Volume per atom and lattice parameter c across crystals of the NiAs type

The numbers below are calculated, not measured: volume per atom and lattice parameter c for 9 crystals of the NiAs type, obtained with LAK in VASP. The mean atomic mass column needs no calculation at all, since the formula fixes it.

<table>
<tr><th>crystal</th><th>volume per atom (Å³)</th><th>c (Å)</th><th>mean atomic mass (u)</th></tr>
<tr><td>MoC</td><td>10.727</td><td>5.72</td><td>54</td></tr>
<tr><td>PdSb</td><td>22.216</td><td>5.82</td><td>114</td></tr>
<tr><td>CrTe</td><td>24.949</td><td>6.52</td><td>90</td></tr>
<tr><td>PtSb</td><td>21.904</td><td>5.62</td><td>158</td></tr>
<tr><td>GeTe</td><td>29.083</td><td>7.41</td><td>100</td></tr>
<tr><td>NiB</td><td>8.674</td><td>3.39</td><td>35</td></tr>
<tr><td>ScN</td><td>12.039</td><td>5.54</td><td>29</td></tr>
<tr><td>PtB</td><td>11.237</td><td>3.69</td><td>103</td></tr>
<tr><td>MoAs</td><td>16.624</td><td>6.76</td><td>85</td></tr>
</table>

As a rough rule, crystals with a larger volume per atom here also tend to have a larger lattice parameter c, though not in every case. Compare PdSb with MoAs. Although PdSb has the larger volume per atom, 22.216 Å³ against 16.624 Å³, its lattice parameter c of 5.82 Å is smaller than that of MoAs, 6.76 Å. ScN and MoC are also an exception. The volume per atom of ScN (12.039 Å³) is larger than that of MoC (10.727 Å³), and still the lattice parameter c of ScN (5.54 Å) is smaller than the 5.72 Å of MoC. The largest volume per atom in the table belongs to GeTe (29.083 Å³). The smallest belongs to NiB (8.674 Å³).